### Table of mean nearest-neighbour distance, layer spacing and energy above the bulk for sheets that contain phosphorus

The table lists the mean nearest-neighbour distance, layer spacing and energy above the bulk of 10 sheets that contain phosphorus, calculated with LDA in CP2K.

| crystal | form | mean nearest-neighbour distance (Å) | layer spacing (Å) | energy above the bulk (J/m²) |
|---|---|---|---|---|
| CrPSe4 | 2 layers | 2.264 | 6.2102 | 0.2 |
| MnPSe3 | 2 layers | 2.294 | 6.3953 | 0.2 |
| Zn2PBr | 4 layers | 2.331 | 6.6589 | 0.2 |
| Bi2PICl2 | 2 layers | 2.726 | 10.6337 | 0.3 |
| In2PBr | 2 layers | 2.634 | 11.1730 | 0.2 |
| B4PN3 | 3 layers | 1.502 | 3.8110 | 0.2 |
| CuSbPCl | 2 layers | 2.479 | 7.0185 | 0.5 |
| ZrTiPTe2 | 2 layers | 2.623 | 9.4865 | 0.3 |
| ScAgP2S6 | 2 layers | 2.144 | 6.2184 | 0.2 |
| Hg2PBr | 2 layers | 2.536 | 7.1594 | 0.2 |

A larger mean nearest-neighbour distance mostly goes with a larger layer spacing in this table. Compared with ScAgP2S6, CrPSe4 goes against the tendency. Its mean nearest-neighbour distance is larger (2.264 Å against 2.144 Å), but its layer spacing is smaller (6.2102 Å against 6.2184 Å). Of all entries, Bi2PICl2 has the largest mean nearest-neighbour distance (2.726 Å) and B4PN3 the smallest mean nearest-neighbour distance (1.502 Å).